### Computed band gap and effective electron mass for crystals of space group C2/m that contain oxygen

Using r2SCAN in GPAW, we calculated the band gap and effective electron mass of 17 crystals of space group C2/m that contain oxygen, and the results are collected in the table below. The mean atomic mass needs no calculation of this kind, as it follows from the formula alone.

```
crystal       mean atomic mass (u)  band gap (eV)  electron mass (mₑ)
HfNbO4                        55.9           0.31                 1.5
Mg4ZnO5                       24.3           4.40                 0.4
Y4HfTi2SnO14                  44.2           3.50                 1.7
V2Mn2O7                       29.4           0.53                 1.4
V2Zn2O7                       31.3           2.31                 1.4
WMoO6                         47.0           0.63                 0.3
Al4GeO8                       23.7           4.77                 0.4
HfO2                          70.2           5.50                 2.4
Mg2As2O7                      28.2           4.25                 0.4
In2Ge2O7                      44.3           2.71                 0.3
In2O3                         55.5           1.53                 0.2
AlInCu2O4                     41.6           1.26                 0.5
Na2TaO3                       45.8           1.00                 2.2
Pb2SO5                        65.8           3.57                 0.6
Zr3Hf2O10                     52.7           3.99                 0.9
WPb2O5                        84.8           3.28                 1.0
YAl3O6                        26.6           5.36                 0.4
```

No crystal in the table has a band gap above that of HfO2, which comes to 5.50 eV, and none falls below that of HfNbO4, at 0.31 eV. In this table, the mean atomic mass does not rise or fall in any consistent way with the band gap.